Values of densities of states near the Fermi level for a set of crystals that contain gallium

Below are 7 crystals that contain gallium with their densities of states near the Fermi level. The values come from LDA calculations in FLEUR. Before these calculations, each structure was relaxed with rev-vdW-DF2. Do not count the mean atomic mass among the results. You can work it out from the formula.

| crystal | mean atomic mass (u) | DOS within 0.2 eV of the Fermi level (states/eV per atom) |
|---|---|---|
| Ga2SeSO (P-6m2) | 53 | 0.1 |
| Ga2Sn2S5 (P-3m1) | 60 | 0.2 |
| Ga4C (P-43m) | 58 | 0.3 |
| GaPSe3 (R-3) | 68 | 0.4 |
| Ga4N (P-43m) | 59 | 0.5 |
| GaSb (P4/nmm) | 96 | 0.5 |
| GaAgTe2 (R3m) | 108 | 0.6 |

Now compare density of states near the Fermi level and mean atomic mass. Crystals with a higher density of states near the Fermi level mostly have a higher mean atomic mass as well. This is a tendency, not a strict rule. Not every pair follows the trend. For Ga4N the density of states near the Fermi level is 0.5 states/eV per atom and the mean atomic mass is 59 u. For GaPSe3 they are 0.4 states/eV per atom and 68 u. So Ga4N has the higher density of states near the Fermi level, but its mean atomic mass is lower. Start with the extremes. GaAgTe2 has the highest density of states near the Fermi level in the table, at 0.6 states/eV per atom. Ga2SeSO has the lowest, at 0.1 states/eV per atom.